## Volume per atom, maximum zone-centre phonon frequency without LO shift and minimum optical phonon frequency of crystals that contain lithium: calculated values

Scope: 13 crystals that contain lithium. Quantities: volume per atom, maximum zone-centre phonon frequency without LO shift and minimum optical phonon frequency. Method: SevenNet-0, run in SevenNet.

| crystal | volume per atom (Å³) | max. phonon at Γ, no LO shift (cm⁻¹) | min. optical phonon at Γ (cm⁻¹) |
|---|---|---|---|
| Li2TaPO6 (R3) | 9.1 | 938.3 | 192.16 |
| LiNi3Cu3Sn (Amm2) | 12.5 | 369.4 | 73.66 |
| Li2GeS3 (Cc) | 21.0 | 396.2 | 69.18 |
| Li2CdSnS4 (I-42m) | 23.3 | 319.1 | 69.15 |
| LiCuPt (Imma) | 15.4 | 328.0 | 44.06 |
| LiErAg2 (P4/mmm) | 21.0 | 253.0 | 15.73 |
| Li2Ta2PbO7 (I4/mmm) | 12.3 | 764.9 | -51.24 |
| LiLaGeP2 (Pmmm) | 19.9 | 287.8 | -105.55 |
| Na2Li2SeO (R3m) | 17.2 | 446.8 | -148.44 |
| LiAlF4 (R-3m) | 9.5 | 708.5 | -162.87 |
| NaLiTa2O6 (Amm2) | 12.6 | 869.0 | -179.40 |
| Li3TaNb2O9 (Cmmm) | 12.7 | 930.3 | -249.15 |
| LiTi2AlO6 (P4/mmm) | 11.2 | 828.2 | -317.23 |

The extremes of volume per atom are 23.3 Å³ for Li2CdSnS4 and 9.1 Å³ for Li2TaPO6. Sorting by volume per atom shows a tendency: a larger volume per atom is usually paired with a lower maximum zone-centre phonon frequency without LO shift. The tendency does not hold for Li3TaNb2O9 and LiAlF4. Although Li3TaNb2O9 has the larger volume per atom, 12.7 Å³ against 9.5 Å³, its maximum zone-centre phonon frequency without LO shift of 930.3 cm⁻¹ is higher than the 708.5 cm⁻¹ of LiAlF4. The 4 crystals that contain tantalum have a mean volume per atom of 11.7 Å³. The others average 16.8 Å³.

Phonon frequencies listed as negative are imaginary. A structure with any such frequency is not stable in this form.